## Point defects in crystals that contain phosphorus compared by maximum gap near the Fermi level, change in volume per atom and distance to the site's neighbours

The table lists the maximum gap near the Fermi level, change in volume per atom and distance to the site's neighbours of 11 point defects in crystals that contain phosphorus, all calculated with PBEsol in VASP.

```
crystal     crystal structure                                         defect  max. gap near the Fermi level (eV)  change in volume (%)  mean distance to neighbours (Å)
AlGa2As2P                Imm2  10% Pb, −1% biaxial strain in the (010) plane                                 0.7                  1.88                           2.6880
GaIn2AsP2                Imm2                     Cd-doped, cell of 30 atoms                                 0.4                  1.25                           2.5821
AlGaAsP                  Pmm2                                       12.5% Se                                 1.1                  1.14                           2.5455
ZnCdGe2P4                 I-4                     In-doped, cell of 32 atoms                                 0.9                  1.08                           2.5419
AlInP2                  P-4m2                                         10% Sn                                 1.4                  0.01                           2.5378
Al5Sb2As2P                 Cm                     Ge-doped, cell of 30 atoms                                 0.4                 -1.61                           2.4613
Al5AsP4                 I-4m2                     Ge-doped, cell of 30 atoms                                 1.1                  1.07                           2.4411
ZnSiAsP                    Cc                     Ga-doped, cell of 32 atoms                                 1.0                  0.56                           2.3803
Ga4InP5                   R3m                                       8.33% Zn                                 1.2                 -0.47                           2.3530
PdP2                     C2/c                                       4.17% Si                                 0.3                 -0.18                           2.3138
Al2AsP                  P-4m2                      N-doped, cell of 32 atoms                                 0.9                 -4.07                           1.9922
```

In most pairs of crystals, the one with the larger distance to the site's neighbours also has the larger change in volume per atom. AlInP2 with 10% Sn and Ge-doped Al5AsP4 go against this tendency. AlInP2 with 10% Sn has the larger distance to the site's neighbours (2.5378 Å against 2.4411 Å), yet its change in volume per atom, 0.01 %, is smaller than that of Ge-doped Al5AsP4, 1.07 %. AlGa2As2P with 10% Pb reaches the largest change in volume per atom in the table (1.88 %), while N-doped Al2AsP has the smallest (-4.07 %).